r2SCAN calculations in VASP supplied the elastic constant C44 and mean nearest-neighbour distance of the 6 crystals of space group P3_221 in the following table. The mean atomic mass is not a calculated result. It follows directly from the chemical formula.

```
crystal	C44 (GPa)	mean atomic mass (u)	mean nearest-neighbour distance (Å)
GeO2	32	34.9	1.7460
Te	24	127.6	2.8340
HgSe	15	139.8	2.5163
HgTe	15	164.1	2.7158
HgS	15	116.3	2.3804
SiO2	59	20.0	1.6125
```

The mean atomic mass and the elastic constant C44 broadly run against each other: crystals whose mean atomic mass is higher mostly have a lower elastic constant C44. An exception is Te: its mean atomic mass is higher than that of HgS (127.6 u against 116.3 u), yet its elastic constant C44 is higher (24 GPa against 15 GPa). Dividing the table by whether the crystals contain mercury gives a mean elastic constant C44 of 15 GPa for the 3 that do and 38 GPa for those that do not.